The table lists mean nearest-neighbour distance and density for 11 crystals that contain oxygen. All values were calculated with PET-OMat-S in UPET 0.3.1.

| crystal | structure | mean nearest-neighbour distance (Å) | density (g/cm³) |
|---|---|---|---|
| TbO | rock salt | 2.4240 | 10.20 |
| ZrHfNb2O8 | P2/m | 2.1878 | 7.43 |
| ZrGeO4 | Pmn2_1 | 1.9652 | 5.52 |
| ZrTiO4 | P-4m2 | 1.9909 | 5.17 |
| AlFe3O6 | R3 | 1.9489 | 4.78 |
| NbSi2BiO8 | I-4m2 | 1.7506 | 5.64 |
| Ba2ZrO4 | I4/mmm | 2.2799 | 5.87 |
| TaAlSiGeO8 | I-4m2 | 1.7447 | 5.85 |
| Gd2O3 | P-4m2 | 2.3154 | 7.25 |
| CrAgO2 | R-3m | 2.0497 | 6.32 |
| KAsO3 | Fd-3m | 2.0347 | 4.23 |

At 10.20 g/cm³, TbO has the highest density in the table. At the other end stands KAsO3, with 4.23 g/cm³. In most pairs of crystals, the one with the larger mean nearest-neighbour distance also has the higher density. One exception is KAsO3. Its mean nearest-neighbour distance of 2.0347 Å exceeds the 1.7447 Å of TaAlSiGeO8. Its density, 4.23 g/cm³, is nevertheless lower than the 5.85 g/cm³ of TaAlSiGeO8.